# Computed surface energy and mean nearest-neighbour distance for a set of films that contain palladium

For each of the 12 films that contain palladium below, the surface energy and mean nearest-neighbour distance were calculated with MACE-MPA-0, using MACE.

| crystal | crystal structure | film | surface energy (J/m²) | mean nearest-neighbour distance (Å) |
|---|---|---|---|---|
| Rb4PdPtC4(11-20) | P-3m1 | 5.3 Å | 0.2 | 2.109 |
| InPdSn(11-20) | P3m1 | 8.6 Å | 0.5 | 2.679 |
| CaPd2Ge2(100) | I4/mmm | 4.4 Å | 0.8 | 2.578 |
| EuPd2Si2(100) | I4/mmm | 4.2 Å | 1.0 | 2.550 |
| Pd5PtGe3(010) | Amm2 | 17.3 Å | 1.2 | 2.520 |
| PdGe(100) | Pnma | 8.8 Å | 1.3 | 2.529 |
| NiPd(11-20) | WC type | 8.0 Å | 1.6 | 2.472 |
| Ni3Pd(111) | Cu3Au type | 4.2 Å | 1.6 | 2.471 |
| FePd(11-20) | R-3m | 5.4 Å | 1.6 | 2.538 |
| Ni2Pd3PtSi3(010) | Amm2 | 10.6 Å | 1.7 | 2.352 |
| Pd3Pt2(100) | C2/m | 12.1 Å | 1.7 | 2.742 |
| FeNi2Pd(100) | I4/mmm | 5.4 Å | 2.0 | 2.532 |

The largest mean nearest-neighbour distance here belongs to Pd3Pt2(100) (2.742 Å), and the smallest to Rb4PdPtC4(11-20) (2.109 Å). The surface energy and the mean nearest-neighbour distance do not appear to be related in any consistent way here.